# Calculated maximum shift of a host atom and outward shift of the neighbours of point defects in crystals that contain fluorine

For 12 point defects in crystals that contain fluorine, the maximum shift of a host atom and outward shift of the neighbours were calculated with SevenNet-0+D3(BJ) using SevenNet, and the results are given in the table.

| crystal | crystal structure | defect | max. shift of a host atom (Å) | mean outward shift of neighbours (Å) |
|---|---|---|---|---|
| RbBe2BO3F2 | R32 | F vacancy, cell of 35 atoms | 0.468 | 0.468 |
| LiHF2 | R-3m | F vacancy, −2% biaxial strain in the (0001) plane, cell of 31 atoms | 0.790 | −0.790 |
| K2NaAlF6 | Fm-3m | K vacancy, cell of 39 atoms | 0.099 | 0.073 |
| Mg3ZnF8 | Pmmm | Zn-on-Mg antisite (site 2 of 3), cell of 36 atoms | 0.045 | 0.037 |
| K2AlF5 | P4/mmm | K vacancy, cell of 31 atoms | 0.191 | 0.074 |
| K2GeF6 | P-3m1 | F vacancy, cell of 26 atoms | 0.304 | 0.131 |
| AlF3 | ReO3 type | F vacancy, cell of 31 atoms | 0.114 | 0.066 |
| Li2ZrF6 | P-31m | Li vacancy, cell of 26 atoms | 0.163 | 0.091 |
| SrZnSbF | P4/nmm | F vacancy, cell of 31 atoms | 0.175 | 0.161 |
| Cs2MnF6 | Fm-3m | F vacancy, cell of 35 atoms | 0.219 | 0.020 |
| SrCaF4 | R-3m | F vacancy (10-fold site), cell of 23 atoms | 0.236 | −0.056 |
| CsF | rock salt | F vacancy, cell of 31 atoms | 0.136 | 0.136 |

The maximum shift of a host atom and the outward shift of the neighbours do not appear to be related in any systematic way here. The largest maximum shift of a host atom in the table is found for the F vacancy in LiHF2 (0.790 Å), and the smallest maximum shift of a host atom for the Zn-on-Mg antisite in Mg3ZnF8 (0.045 Å).